The table below holds the minimum direct gap and formation energy for 16 crystals of space group Cm. All values are computed with PBE in VASP.

| crystal | minimum direct gap (eV) | formation energy (eV/atom) |
|---|---|---|
| CsCuH4SO5 | 2.6 | -1.113 |
| AlGa5N6 | 2.1 | -0.621 |
| Li2CuTeS3I | 1.3 | -0.577 |
| RbKAu6S4 | 1.4 | -0.333 |
| Sc2TiGeO7 | 4.1 | -2.931 |
| Y3ScO6 | 4.1 | -3.504 |
| Cd4Se3S | 0.6 | -0.620 |
| KNaPt4Se3S3 | 1.0 | -0.625 |
| AlGa4InN6 | 1.5 | -0.508 |
| ZrSiC2 | 0.3 | -0.214 |
| CdSn5O6 | 1.3 | -1.215 |
| Cd4Te3Se | 0.4 | -0.486 |
| La2SiGeO7 | 4.3 | -2.888 |
| La4TeS3O4 | 1.7 | -2.593 |
| Zn3CdSeS3 | 1.4 | -0.726 |
| ZrHf2SiSe8 | 0.7 | -0.903 |

- I see a tendency for crystals with a higher formation energy to have a smaller minimum direct gap, with some exceptions.
- Compare AlGa4InN6 with ZrHf2SiSe8. With -0.508 eV/atom against -0.903 eV/atom, AlGa4InN6 has a higher formation energy, yet its minimum direct gap of 1.5 eV is larger than the 0.7 eV of ZrHf2SiSe8.
- I see the same kind of exception for AlGa5N6 and CdSn5O6. With -0.621 eV/atom, AlGa5N6 has a higher formation energy than CdSn5O6 with -1.215 eV/atom, but its minimum direct gap of 2.1 eV is larger than the 1.3 eV of CdSn5O6.
- In this table ZrSiC2 reaches the highest formation energy, -0.214 eV/atom, while Y3ScO6 has the lowest formation energy, -3.504 eV/atom.

Whether each of these crystals can be made is not something these calculations can tell. A few exist only on paper.